## Distance to the site's neighbours and change in volume per atom of point defects in crystals that contain tin: calculated values

The following table holds the distance to the site's neighbours and change in volume per atom of 11 point defects in crystals that contain tin. The values come from calculations in UPET with PET-OMat-S.

| crystal | crystal structure | defect | mean distance to neighbours (Å) | change in volume (%) |
|---|---|---|---|---|
| HfZn2SnO6 | R3 | 25% Au | 2.17 | 3.107 |
| Si7Ge2SnC6 | Pm | Sb-doped, cell of 32 atoms | 2.28 | 2.395 |
| Si4GeSnN8 | Pm | 6.25% S | 2.26 | 3.640 |
| Ni3Cu3Sn2 | Pm | 12.5% Cd | 2.71 | -0.101 |
| Li2Sn5 | P4/mbm | 10% Bi | 3.16 | 2.506 |
| Nb2SnC | P6_3/mmc | 12.5% Sb | 3.11 | -0.038 |
| Si2Ge5Sn | R3m | 25% Sb | 2.79 | 4.394 |
| Ge7Sn | Pmm2 | Ga-doped, cell of 32 atoms | 2.49 | -1.531 |
| MgSnO3 | R-3 | Si-doped, cell of 40 atoms | 1.86 | -2.598 |
| Si5Ge2SnC4 | P3m1 | As-doped, cell of 36 atoms | 2.39 | 4.514 |
| ZnSnP2 | I-42d | 25% Br | 2.92 | 4.436 |

As-doped Si5Ge2SnC4 shows the largest change in volume per atom in the table, 4.514 %. The smallest change in volume per atom, -2.598 %, belongs to Si-doped MgSnO3. Within this table, knowing the distance to the site's neighbours of a crystal does not indicate its change in volume per atom. The mean change in volume per atom is 3.736 % among the 4 crystals that contain silicon and 0.826 % among the others.